Below are the maximum gap near the Fermi level and maximum atomic spin moment of 7 manganese-doped crystals, each obtained from an HSE06 calculation in VASP. The crystal structures were relaxed beforehand with PBEsol.

```
crystal  crystal structure                                                              defect  max. gap near the Fermi level (eV)  max. spin moment of an atom (μB)
Al2CoO4             spinel                                          Mn-doped, cell of 28 atoms                                4.76                             4.495
ZnTe              wurtzite                                          Mn-doped, cell of 36 atoms                                2.24                             4.391
Y3Sc4N7               C2/m                                          Mn-doped, cell of 42 atoms                                0.25                             3.779
CdTe           zinc blende                                          Mn-doped, cell of 32 atoms                                1.61                             4.423
NiO                   R-3m                                          Mn-doped, cell of 28 atoms                                3.31                             4.471
Cu2O                 Pn-3m                                          Mn-doped, cell of 24 atoms                                1.03                             4.051
Li3N                P6/mmm  Mn-doped, +1% biaxial strain in the (0001) plane, cell of 32 atoms                                0.98                             3.795
```

- The largest maximum atomic spin moment belongs to Mn-doped Al2CoO4, at 4.495 μB. The smallest maximum atomic spin moment belongs to Mn-doped Y3Sc4N7, at 3.779 μB.
- Where the maximum atomic spin moment is larger, the maximum gap near the Fermi level is usually larger too.
- Mn-doped CdTe runs against this: its maximum atomic spin moment is larger than that of Mn-doped ZnTe (4.423 μB against 4.391 μB), yet its maximum gap near the Fermi level is smaller (1.61 eV against 2.24 eV).